For each of 8 films that contain silicon, the mean nearest-neighbour distance and minimum direct gap were calculated using PBE as implemented in VASP, and the results are collected in the following table.

```
crystal	crystal structure	film	mean nearest-neighbour distance (Å)	minimum direct gap (eV)
CuSi2P3(11-20)	P3m1	3.8 Å	2.1871	1.0
HfSiC2(11-20)	P6_3mc	6.6 Å	1.9162	1.1
SiSe2(110)	I-42d	12.1 Å	2.2575	2.0
SnSiO4(100)	P-42_1m	4.5 Å	1.7020	2.6
MgSiN2(010)	Pna2_1	9.7 Å	1.7994	3.1
Si4SO7(110)	–	12 Å, S at the surface	1.7954	3.1
Si2CN4(100)	Aea2	13.8 Å	1.4903	3.8
Sc2Si2O7(110)	C2/m	10.2 Å	1.7208	4.1
```

The minimum direct gap and the mean nearest-neighbour distance are inversely correlated in this set: a larger minimum direct gap is mostly accompanied by a smaller mean nearest-neighbour distance. MgSiN2(010) and SnSiO4(100) depart from this trend: MgSiN2(010) has the larger minimum direct gap (3.1 eV against 2.6 eV), yet its mean nearest-neighbour distance is larger (1.7994 Å against 1.7020 Å).